## Maximum atomic spin moment and volume per atom of crystals of four elements: calculated values

I calculated the maximum atomic spin moment and volume per atom of 14 crystals of four elements with PBE+U, using VASP 6.6.1, and the values are collected below. The mean atomic mass requires no calculation beyond the formula itself.

```
crystal                max. spin moment of an atom (μB)  mean atomic mass (u)  volume per atom (Å³)
Sr2MnCr3O8 (P2_1)                                   4.5                  36.7                  14.3
V2MnCrO6 (P2_1/m)                                   4.6                  30.5                  10.4
Fe3Bi2SbO9 (C2/m)                                   4.2                  56.7                  12.6
MnCd2OF4 (Cmcm)                                     4.7                  46.5                  16.7
Eu5Ni6Sn14Pb4 (F-43m)                               6.7                 124.2                  24.8
SrMnSi2O6 (C2/c)                                    4.6                  29.5                  12.5
Na3Cr2FeO6 (C2/m)                                   4.3                  27.1                  10.8
VAgSi2O6 (C2/c)                                     1.9                  31.1                  11.6
Rb2MnFeF8 (P2_1/c)                                  4.4                  36.1                  16.1
Gd10CoSnSb4 (I422)                                  7.2                 139.8                  28.0
Sr2Zn5Ni2F18 (P-1)                                  1.8                  35.6                  12.8
Sr2VTeO6 (R-3m)                                     2.6                  45.0                  14.1
Cs3ZnNi2F9 (P6_3/mmc)                               1.8                  50.2                  16.1
GdRh2IrGe2 (Imma)                                   6.9                 116.8                  17.3
```

Gd10CoSnSb4 has the largest volume per atom in the table (28.0 Å³), and V2MnCrO6 has the smallest volume per atom (10.4 Å³). Crystals with a larger volume per atom mostly have a higher mean atomic mass as well. Rb2MnFeF8 and Fe3Bi2SbO9 go against this. Rb2MnFeF8 has the larger volume per atom of the two (16.1 Å³ against 12.6 Å³), but its mean atomic mass of 36.1 u is lower than the 56.7 u of Fe3Bi2SbO9. Averaged over the 8 crystals that contain oxygen, the volume per atom is 12.9 Å³, against 19.2 Å³ for the rest.

Some of these crystals exist only on paper, and calculations like these do not tell whether all of them can be made.